I ran revPBE calculations in FLEUR for 16 crystals that contain boron, and the table gives their minimum direct gaps. Before these calculations, I relaxed the crystal structures with PBEsol. The mean atomic mass column is derived from the formulas, not from the calculations.

```
crystal            mean atomic mass (u)  minimum direct gap (eV)
AlB2As3 (I-4m2)                   45.56                      0.7
Al2BAsP2 (I-4m2)                  33.61                      0.8
Al2BAs3 (I-4m2)                   48.26                      0.9
B2Te5 (I4/m)                      94.23                      0.9
AlInB2N4 (P3m1)                   27.43                      1.0
Al2BP3 (I-4m2)                    26.28                      1.0
LiCuB2C2 (P-3m1)                  19.35                      1.0
AlB2PN2 (P3m1)                    17.93                      1.2
ScAlB2N4 (P3m1)                   18.70                      2.0
BAs (zinc blende)                 42.87                      3.3
BP (zinc blende)                  20.89                      3.4
AlBN2 (R-3m)                      16.45                      3.5
AlB2N3 (I-4m2)                    15.10                      3.6
AlGaB2N4 (P3m1)                   21.79                      3.8
AlBO3 (R-3c)                      17.16                      6.1
BN (wurtzite)                     12.41                      8.3
```

The minimum direct gap is largest for BN (8.3 eV) and smallest for AlB2As3 (0.7 eV). Where the mean atomic mass is higher, the minimum direct gap is mostly smaller. Against this trend, BAs has a minimum direct gap of 3.3 eV, which is larger than the 1.0 eV of LiCuB2C2, although its mean atomic mass of 42.87 u is higher than the 19.35 u of LiCuB2C2.